## Calculated elastic constant C33 and Poisson's ratio of crystals of space group R3m that contain bismuth

For this exercise we take 16 crystals of space group R3m that contain bismuth and tabulate their elastic constant C33 and Poisson's ratio. Every value was calculated with PET-OMat-S, using UPET 0.3.1.

```
crystal	C33 (GPa)	Poisson's ratio
Y2Pt2BiSb	160.4	0.287
GdYPt2Bi2	140.7	0.289
Al2Ga3BiAs4	107.6	0.269
Ga4In4BiSb3As4	90.7	0.260
Ga4In4Bi3SbAs4	85.2	0.261
GaInBiAs	83.4	0.266
AlIn3BiAs3	83.0	0.317
BaHfBiSb	76.1	0.279
SrTiNi2Bi2	76.0	0.269
AlGaBi2	73.2	0.260
Ga3InBBi5	72.2	0.306
SrZrPd2Bi2	68.1	0.290
ScAlBi2	67.0	0.414
Ga4InBi5	65.5	0.295
NaBiSeS	55.6	0.253
NaBiPI	42.6	0.270
```

Setting the elastic constant C33 against the Poisson's ratio, we find no consistent pattern in these crystals. At one end of the range of elastic constants C33 stands Y2Pt2BiSb, with 160.4 GPa. At the other end is NaBiPI, with 42.6 GPa.